### Computed band gaps for crystals of space group Amm2

Using SIESTA 5.4.2, the band gaps were calculated at the LDA level for 7 crystals of space group Amm2, and the values are summarised in the following table. The structures were not relaxed in this step but had already been optimised with rev-vdW-DF2. The mean atomic mass is not a calculated quantity but follows directly from the chemical formula.

```
crystal	band gap (eV)	mean atomic mass (u)
HgAsI2N	1.289	108.66
AlIn3B2N6	0.189	39.76
AlGa3B2N6	2.210	28.48
Sc3AlB2N6	0.394	22.29
B7SbN8	0.000	19.34
InB7N8	0.916	18.91
ScB7N8	1.614	14.54
```

For the crystals in the table, the band gap and the mean atomic mass appear to be unrelated. At 2.210 eV, the band gap of AlGa3B2N6 is the largest in the set. The smallest value, 0.000 eV, belongs to B7SbN8. As is typical for LDA, the calculated band gaps tend to fall below the measured values.